Mean nearest-neighbour distance and density of states near the Fermi level across a set of films with (010) faces that contain antimony

We start from 7 films with (010) faces that contain antimony. For each of them the table gives the mean nearest-neighbour distance and density of states near the Fermi level, calculated at the PBE level with the unnamed code.

| crystal | crystal structure | film | mean nearest-neighbour distance (Å) | DOS within 0.2 eV of the Fermi level (states/eV per atom) |
|---|---|---|---|---|
| CaMgSb4(010) | – | 9 Å, Mg at the surface | 2.9670 | 0.42 |
| In2Ni3Sb2(010) | Cm | 8.1 Å | 2.5552 | 0.56 |
| BaPd2BiSb(010) | Pmm2 | 17.1 Å | 2.8666 | 0.57 |
| CrSb2(010) | Pnnm | 13.8 Å | 2.7305 | 0.59 |
| CaEuSb4(010) | – | 9 Å, Eu at the surface | 3.0215 | 0.69 |
| Ru2SbP(010) | Pmn2_1 | 12.9 Å | 2.4219 | 0.74 |
| CaSb2(010) | P2_1/m | 6.4 Å | 3.0912 | 0.87 |

No crystal in the table exceeds CaSb2(010) in mean nearest-neighbour distance (3.0912 Å), and none falls below Ru2SbP(010) (2.4219 Å). Sorting the crystals by density of states near the Fermi level does not bring any order into the mean nearest-neighbour distance.